Calculations with PBEsol in VASP provide the defect formation energy, outward shift of the neighbours and maximum shift of a host atom of the 9 point defects in crystals that contain aluminium gathered in the table below.

```
crystal    crystal structure                                                                                     defect  defect formation energy (eV)  mean outward shift of neighbours (Å)  max. shift of a host atom (Å)
Ti4Al3Ga                Cmmm                                 Al vacancy (next to 2 Al, 2 Ga and 8 Ti), cell of 31 atoms                           2.7                                 −0.02                            0.0
Al6Ag                   C2/m                               Ag-on-Al antisite (next to 2 Ag and 10 Al), cell of 28 atoms                          −0.1                                  0.00                            0.0
GaAl3N4                 P3m1  Ga-on-Al antisite (site 1 of 3), +3% biaxial strain in the (0001) plane, cell of 32 atoms                           1.7                                  0.04                            0.1
Al5As2P3                 R3m                                           P-on-As antisite (site 2 of 2), cell of 30 atoms                          −0.3                                 −0.06                            0.1
AlCuIr                  Pmmm                                                               Al vacancy, cell of 23 atoms                           3.5                                 −0.03                            0.1
Sc3AlN4                 C2/m                                        N vacancy (next to 2 Al and 4 Sc), cell of 47 atoms                           3.2                                  0.08                            0.1
AlGaIn2O6                 Cm                                                  O vacancy (site 3 of 6), cell of 29 atoms                           5.3                                  0.06                            0.1
AlGa2N3                 P3m1                                                 Ga vacancy (site 4 of 4), cell of 47 atoms                           7.4                                  0.18                            0.2
CaAl9CoAu              P-6m2                                         Co-on-Al antisite (10-fold site), cell of 24 atoms                          −0.6                                 −0.17                            0.4
```

The defect formation energy and the outward shift of the neighbours tend to go together: where the defect formation energy is higher, the outward shift of the neighbours is mostly larger as well. Compare the Al vacancy in AlCuIr and the Ga-on-Al antisite in GaAl3N4. Although the defect formation energy of the Al vacancy in AlCuIr is higher (3.5 eV against 1.7 eV), its outward shift of the neighbours (−0.03 Å) is smaller than the 0.04 Å of the Ga-on-Al antisite in GaAl3N4. Among the 3 crystals that contain nitrogen, the outward shift of the neighbours is 0.10 Å on average, while the remaining crystals give a mean of −0.04 Å. The defect energies assume neutral defects and atoms exchanged with the pure elements.